### Numerical experiment: Fermi velocity and density of crystals that contain platinum

Recorded below are the Fermi velocity and density of 12 crystals that contain platinum. Every value was calculated with PBE using Quantum ESPRESSO.

\begin{tabular}{lrrr}
\hline
crystal & structure & mean Fermi velocity (×10⁵ m/s) & density (g/cm³) \\
\hline
CoPtSiGe & Pmm2 & 3.3 & 10.6 \\
Pt2O & CdI2 type & 3.0 & 16.5 \\
Cu2Pt & I4/mmm & 7.7 & 13.6 \\
CuPt & WC type & 7.2 & 15.3 \\
FeNi2Pt & Pmm2 & 2.7 & 12.2 \\
Ca2ZnPt & Amm2 & 4.8 & 5.7 \\
FeNi2Pt & R3m & 2.8 & 12.1 \\
NiCu2Pt & C2/m & 4.6 & 12.5 \\
ZrPt & Cmcm & 4.2 & 12.3 \\
NiPt & P4/nmm & 2.8 & 15.8 \\
PtPb & NiAs type & 7.4 & 14.4 \\
Pt2Si & I4/mmm & 10.5 & 14.7 \\
\hline
\end{tabular}

Of the crystals in the table, Pt2O has the highest density, at 16.5 g/cm³, and Ca2ZnPt the lowest, at 5.7 g/cm³. Ordering the crystals by density does not bring the Fermi velocity into any recognisable order.

As a rule, PBE yields volumes slightly above the measured values, with densities slightly below them.